# Minimum direct gaps for a set of crystals of space group C222 that contain oxygen

The following table gathers calculated minimum direct gaps for 9 crystals of space group C222 that contain oxygen. The calculations were performed in VASP 6.6.1 at the SCAN level. The crystal structures had previously been relaxed with PBEsol. Unlike the other columns, the mean atomic mass is fixed by the formula alone and was not calculated.

| crystal | minimum direct gap (eV) | mean atomic mass (u) |
|---|---|---|
| Sn2CO6 | 2.3 | 38 |
| HfTi3O8 | 2.7 | 38 |
| Ge2SnO6 | 3.0 | 40 |
| Si2SnO6 | 3.9 | 30 |
| ZrHfSi2O8 | 4.2 | 38 |
| TiSi2O6 | 4.8 | 22 |
| HfSi2O6 | 5.6 | 37 |
| ZrSi2O6 | 5.7 | 27 |
| Si2CO6 | 6.5 | 18 |

A higher mean atomic mass tends to go with a smaller minimum direct gap in this table. Compare Ge2SnO6 with Sn2CO6. With 40 u against 38 u, Ge2SnO6 has a higher mean atomic mass, yet its minimum direct gap of 3.0 eV is larger than the 2.3 eV of Sn2CO6. If one separates the 6 crystals that contain silicon from the others, the mean minimum direct gap is 5.1 eV in the first group and 2.7 eV in the second. No crystal in the table exceeds Si2CO6 in minimum direct gap (6.5 eV), and none falls below Sn2CO6 (2.3 eV).